### Calculated degree of spin polarisation near the Fermi level, Fermi velocity and maximum atomic spin moment of crystals of space group I4/mmm that contain nickel

I used VASP with PBE to calculate the degree of spin polarisation near the Fermi level, Fermi velocity and maximum atomic spin moment of 6 crystals of space group I4/mmm that contain nickel, and the table lists the results. All structures had first been relaxed using PBEsol. The mean atomic mass is fixed by the formula of each crystal and is therefore not a calculated result.

```
crystal  mean atomic mass (u)  degree of spin polarisation (%)  mean Fermi velocity (×10⁵ m/s)  max. spin moment of an atom (μB)
MnGaNi2                 60.51                             8.81                            4.62                              3.21
FeNi2                   57.74                            52.04                            3.67                              2.56
NiAgRh2                 93.10                             2.63                            3.09                              0.58
Co2NiCu                 60.03                            72.38                            2.67                              1.65
CrNi3                   57.02                            38.54                            2.49                              1.35
Ni2Cu                   60.31                            70.45                            2.31                              0.47
```

Of the crystals in the table, MnGaNi2 has the highest Fermi velocity (4.62 ×10⁵ m/s) and Ni2Cu the lowest (2.31 ×10⁵ m/s). As a tendency, the Fermi velocity and the maximum atomic spin moment rise together: the crystals whose Fermi velocity is higher are mostly those whose maximum atomic spin moment is larger. Compared with Co2NiCu, NiAgRh2 has a higher Fermi velocity, 3.09 ×10⁵ m/s against 2.67 ×10⁵ m/s. Its maximum atomic spin moment, however, is smaller: 0.58 μB for NiAgRh2 and 1.65 μB for Co2NiCu.